The table lists minimum direct gap and effective electron mass for 9 crystals of four elements. All values were calculated with PBEsol+U in VASP. The geometries used here were relaxed with r2SCAN first.

| crystal | minimum direct gap (eV) | electron mass (mₑ) |
|---|---|---|
| CaMnSbF (P4/nmm) | 0.9 | 1.528 |
| Mg2Cd4Se3S3 (P3m1) | 1.0 | 0.129 |
| Li2ZnSnS4 (Pc) | 2.3 | 0.373 |
| ZnIn4P4S (R3m) | 0.5 | 0.062 |
| Li2MgSnS4 (Pc) | 2.5 | 0.410 |
| Cd4Pb2Se3S3 (P3m1) | 1.2 | 0.284 |
| Cu2GeTeS2 (Imm2) | 0.7 | 0.241 |
| LuSc2BiO6 (P4/mmm) | 1.8 | 0.447 |
| Ti2GeSnO8 (P3) | 3.7 | 1.704 |

Ti2GeSnO8 has the largest effective electron mass in the table, at 1.704 mₑ. ZnIn4P4S has the smallest, at 0.062 mₑ. The effective electron mass and the minimum direct gap tend to rise together. CaMnSbF and Li2ZnSnS4 go against the tendency. The effective electron mass is larger for CaMnSbF, at 1.528 mₑ against 0.373 mₑ. Its minimum direct gap is still smaller, at 0.9 eV against 2.3 eV. Averaged over the 6 crystals that contain sulfur, the effective electron mass is 0.250 mₑ. The remaining crystals give 1.226 mₑ.